## Calculated band gap and effective electron mass of crystals that contain lead

The table lists the band gap and effective electron mass of 7 crystals that contain lead, calculated with BLYP in SIESTA. The crystal structures were relaxed beforehand with r2SCAN. Mean atomic masses are obtained from the chemical formula, not from the calculations.

| crystal | band gap (eV) | mean atomic mass (u) | electron mass (mₑ) |
|---|---|---|---|
| HfPbO3 (cubic perovskite) | 2.5 | 86.74 | 0.283 |
| PbZrO3 (cubic perovskite) | 2.4 | 69.28 | 0.285 |
| Ca2PbO4 (Pbam) | 1.6 | 50.19 | 0.387 |
| HfSi2PbO8 (Imm2) | 1.3 | 47.49 | 0.285 |
| SnPbO3 (cubic perovskite) | 1.1 | 74.78 | 0.227 |
| Pb5Te2SeS2 (I4mm) | 0.7 | 143.43 | 1.056 |
| SnPb4Te3S2 (R-3m) | 0.5 | 139.44 | 0.169 |

The band gap does not follow the effective electron mass in any clear way here. A similar effective electron mass does not imply a similar band gap: HfPbO3 and HfSi2PbO8 have 0.283 mₑ and 0.285 mₑ in the first, but 2.5 eV and 1.3 eV in the second.